Minimum direct gaps of crystals of space group Cm: calculated values

Using GPAW with HSE06@PBE, I calculated the minimum direct gaps of 16 crystals of space group Cm, and these are the values. Before these calculations, the structures were relaxed with PBE+D3(BJ). The mean atomic mass requires no calculation beyond the formula itself.

```
crystal       mean atomic mass (u)  minimum direct gap (eV)
BiSbCl                         122                    0.562
In2TeSe                        109                    0.693
Mo2TeSe3                        93                    1.525
ZrHf2Se4S2                      92                    1.529
Ga2In2TeSe3                     92                    0.879
Ga2SbBr                         85                    1.018
YBi2SbS6                        82                    1.672
Ga3In3Se4S2                     78                    1.212
Ga8Te3Se3S2                     78                    1.278
ZrHf2SeS5                       76                    1.863
AlGaIn4Se3S3                    74                    2.088
Sn3SeS5                         66                    1.797
MgCdBr2Cl2                      61                    4.679
WMo3S8                          61                    1.990
BiPN2Cl4                        51                    2.208
Al6Se5S                         49                    2.259
```

The minimum direct gap and the mean atomic mass tend to run against each other: a larger minimum direct gap mostly comes with a lower mean atomic mass. Compared with Ga2SbBr, Mo2TeSe3 has a larger minimum direct gap (1.525 eV against 1.018 eV) and still a mean atomic mass that is higher (93 u against 85 u). Of all entries, MgCdBr2Cl2 shows the largest minimum direct gap, at 4.679 eV, while the smallest minimum direct gap belongs to BiSbCl, at 0.562 eV. The 3 crystals that contain chlorine have a mean minimum direct gap of 2.483 eV, the others one of 1.523 eV.

Some of these crystals exist only on paper, and calculations like these do not tell whether all of them can be made.